The following table contains 10 point defects in crystals that contain germanium. For each, the maximum atomic spin moment and distance to the site's neighbours were computed with PBE in VASP 6.6.1.

| crystal | crystal structure | defect | max. spin moment of an atom (μB) | mean distance to neighbours (Å) |
|---|---|---|---|---|
| Si2GeO6 | C2 | 25% Al | 0.213 | 1.75 |
| Si3Ge3N8 | Pm | Sb-doped, cell of 28 atoms | 0.175 | 2.04 |
| HfGeO4 | Cmmm | 6.25% N | 0.488 | 2.05 |
| Ge3N4 | I-43d | In-doped, cell of 28 atoms | 0.075 | 2.10 |
| Mg2GeSnN4 | Pc | 6.25% C | 0.338 | 2.15 |
| ZnGeO3 | R-3 | In-doped, cell of 40 atoms | 0.081 | 2.16 |
| Ge3Sn3N8 | P-6 | 6.25% Si | 0.200 | 2.38 |
| SiGe | R3m | 25% Mn, +2.4% biaxial strain in the (0001) plane | 3.134 | 2.42 |
| FeCo2Ge | Heusler | Ni-doped, cell of 32 atoms | 2.869 | 2.47 |
| RuGeS | Pmn2_1 | Al-doped, cell of 24 atoms | 0.154 | 2.52 |

No clear relation between the maximum atomic spin moment and the distance to the site's neighbours can be seen in this table.